**Calculated minimum direct gap and formation energy for crystals of space group P-6m2**

Listed below are 8 crystals of space group P-6m2 together with their minimum direct gap and formation energy. The values come from PBEsol calculations performed in GPAW. Unlike the other columns, the mean atomic mass is obtained from the formula rather than from the calculations.

```
crystal,minimum direct gap (eV),formation energy (eV/atom),mean atomic mass (u)
Ag3Br2Cl,0.66,-0.363,86.48
Mg4As2S,0.64,-0.637,39.87
Sc2BeP2Te,1.24,-0.767,48.08
Sc2BeP2S,0.93,-0.929,32.16
BaLiAs,0.49,-0.944,73.06
KCdCClO3,1.47,-1.521,35.28
Y2GaInO6,2.57,-2.711,45.83
HfSiO4,4.90,-2.974,45.10
```

Crystals with a higher formation energy tend to have a smaller minimum direct gap, although the trend is not without exceptions. Ag3Br2Cl and BaLiAs run counter to this tendency. Ag3Br2Cl has the higher formation energy of the two, −0.363 eV/atom against −0.944 eV/atom, but a larger minimum direct gap, 0.66 eV against 0.49 eV. The largest minimum direct gap in the table belongs to HfSiO4 (4.90 eV), and the smallest to BaLiAs (0.49 eV).